Below are calculated values of shear modulus, minimum optical phonon frequency and maximum zone-centre phonon frequency without LO shift for 8 crystals that contain cobalt. The calculations used PBEsol in VASP.

| crystal | shear modulus (GPa) | min. optical phonon at Γ (cm⁻¹) | max. phonon at Γ, no LO shift (cm⁻¹) |
|---|---|---|---|
| MgCoF4 (Cmmm) | 42.8 | 67.63 | 509 |
| Al4Co2NiPt (P4/mmm) | 88.7 | 71.89 | 388 |
| In3CoNi2 (Cmmm) | 59.5 | 79.41 | 258 |
| CoAg (WC type) | 54.1 | 98.99 | 229 |
| Al4CoRh2Ru (P4mm) | 121.3 | 100.68 | 413 |
| Al2CoCu (Cmme) | 92.8 | 108.39 | 524 |
| NbCoIrRu (Pmmm) | 160.5 | 146.24 | 214 |
| AlGaCo2 (Heusler) | 96.7 | 229.17 | 343 |

The minimum optical phonon frequency and the shear modulus tend to rise together. Some crystals do not follow this. CoAg and Al4Co2NiPt do not fit the tendency. The minimum optical phonon frequency is 98.99 cm⁻¹ for CoAg and 71.89 cm⁻¹ for Al4Co2NiPt. The shear modulus is 54.1 GPa for CoAg and 88.7 GPa for Al4Co2NiPt, so the shear modulus of CoAg is lower. The minimum optical phonon frequency hardly separates CoAg (98.99 cm⁻¹) from Al4CoRh2Ru (100.68 cm⁻¹). The shear modulus does, with 54.1 GPa against 121.3 GPa.